# Table of minimum direct gaps for crystals that contain silicon

The following table covers 9 crystals that contain silicon. Their minimum direct gaps are not measured values but results of RPBE+D3 calculations that I carried out with GPAW 26.7.0. All structures had first been relaxed using PBEsol. I obtained the mean atomic mass from the formula, not from the calculations.

| crystal | mean atomic mass (u) | minimum direct gap (eV) |
|---|---|---|
| ZnCu2SiTe4 (I-42m) | 91 | 0.34 |
| CdCu2SiTe4 (I-42m) | 97 | 0.47 |
| CdSiCS (P3m1) | 46 | 0.88 |
| SnSiO4 (P2_1/c) | 35 | 1.99 |
| SiC (P3m1) | 20 | 3.19 |
| SiC (P6_3mc) | 20 | 3.20 |
| Si2SnO6 (C222) | 30 | 3.47 |
| Si3N4 (P6_3/m) | 20 | 4.60 |
| SiCO4 (P2_1) | 17 | 6.54 |

Where one crystal has a larger minimum direct gap than another, its mean atomic mass is in most cases lower. Compared with SiC (P3m1), Si2SnO6 has a larger minimum direct gap, 3.47 eV against 3.19 eV. Its mean atomic mass, however, is higher: 30 u for Si2SnO6 and 20 u for SiC (P3m1).

Averaged over the 3 crystals that contain oxygen, the minimum direct gap is 4.00 eV. For the rest of the table, the mean is 2.11 eV. SiCO4 has the largest minimum direct gap in the table, at 6.54 eV, while ZnCu2SiTe4 has the smallest, at 0.34 eV. These calculations say nothing about whether every crystal listed can be made, and some exist only on paper.